Here are the calculated Young's modulus, elastic constant C13 and elastic constant C12 of 11 crystals of space group P3. Method: MACE-MPA-0, run in MACE 0.3.16.

```
crystal       Young's modulus (GPa)  C13 (GPa)  C12 (GPa)
Ta2WN3                          205        203     293.19
Ta2VN3                          254        190     245.19
Ta3Nb2VN6                       223        171     232.28
Ta2MoN3                         188        167     272.12
Hf3Ru3BiAs2                     162        138     136.46
SrLi2MgAsPO8                    117         50      63.93
Si9SnC2                          89         32      49.39
Si9Sn2C                          78         31      45.45
Na6S5O                           32         12      23.19
Tl2SnBiAsS6                      27         12      22.22
Na2SnBiAsS6                      26         11      26.24
```

Ta2VN3 has the highest Young's modulus, at 254 GPa. Na2SnBiAsS6 has the lowest Young's modulus, at 26 GPa. Crystals with a higher elastic constant C13 mostly have a higher Young's modulus as well. Ta2WN3 and Ta2VN3 break the trend. With 203 GPa, the elastic constant C13 of Ta2WN3 is higher than the 190 GPa of Ta2VN3. The Young's modulus of Ta2WN3 is lower, though: 205 GPa against 254 GPa.